Below, 13 crystals of space group R3m are compared by their mean nearest-neighbour distance, elastic constant C44 and Poisson's ratio. Every entry is a calculated result, obtained with PET-OMAD-S in UPET.

```
crystal   mean nearest-neighbour distance (Å)  C44 (GPa)  Poisson's ratio
Ge4TeSe3                               2.6511       34.7            0.245
Si3Ge7                                 2.4071       38.3            0.247
TiWCN                                  2.1147      203.9            0.259
GaBN2                                  1.6490      137.3            0.264
Al5B2P7                                2.1918       44.0            0.280
In5Sb4As                               2.7636       18.1            0.293
In4SbP3                                2.5739       17.2            0.323
Cd5Te4Se                               2.7561       11.9            0.350
CdSnN2                                 2.0864       33.0            0.350
TaNbC2                                 2.0719       56.4            0.367
MgHgSe2                                2.5953       11.3            0.377
CdHgS2                                 2.5292       13.7            0.378
ScCdPS                                 2.4813        6.8            0.428
```

In general, the elastic constant C44 falls as the mean nearest-neighbour distance rises, though not in every case. In5Sb4As and ScCdPS run against this tendency. In5Sb4As has the larger mean nearest-neighbour distance (2.7636 Å against 2.4813 Å), yet its elastic constant C44 is higher (18.1 GPa against 6.8 GPa). The mean nearest-neighbour distance hardly separates TiWCN (2.1147 Å) from CdSnN2 (2.0864 Å). The elastic constant C44 does, with 203.9 GPa against 33.0 GPa. The mean nearest-neighbour distance ranges from 1.6490 Å for GaBN2 to 2.7636 Å for In5Sb4As.